Consider 9 crystals of space group Cmcm that contain oxygen. For each of them, lattice parameter b, longitudinal speed of sound and mean nearest-neighbour distance were calculated with SevenNet-l3i5, using SevenNet 0.13.0, and the results are collected in the table.

\begin{tabular}{lrrr}
\hline
crystal & b (Å) & longitudinal speed of sound (km/s) & mean nearest-neighbour distance (Å) \\
\hline
ZnSi2O5 & 10.17 & 7.928 & 1.74 \\
MgGe2O5 & 9.77 & 7.395 & 1.88 \\
ZnGe2O5 & 9.86 & 6.770 & 1.88 \\
MgHf2O5 & 10.36 & 5.735 & 2.03 \\
CaHf2O5 & 10.76 & 5.695 & 2.06 \\
Hf2ZnO5 & 10.37 & 5.388 & 2.02 \\
CaIrS2O & 11.57 & 4.341 & 2.28 \\
YBiSeO2 & 12.24 & 3.809 & 2.49 \\
SrZnTeO & 13.92 & 3.734 & 2.37 \\
\hline
\end{tabular}

- The longitudinal speed of sound ranges from 3.734 km/s for SrZnTeO up to 7.928 km/s for ZnSi2O5.
- Next, set lattice parameter b against longitudinal speed of sound. On the whole, the crystals with a larger lattice parameter b are those with a lower longitudinal speed of sound.
- Compare ZnSi2O5 with MgGe2O5. With 10.17 Å against 9.77 Å, ZnSi2O5 has the larger lattice parameter b, and still its longitudinal speed of sound is higher: 7.928 km/s against 7.395 km/s.

Whether every one of these crystals can actually be made is not shown by such calculations. Some exist only on paper.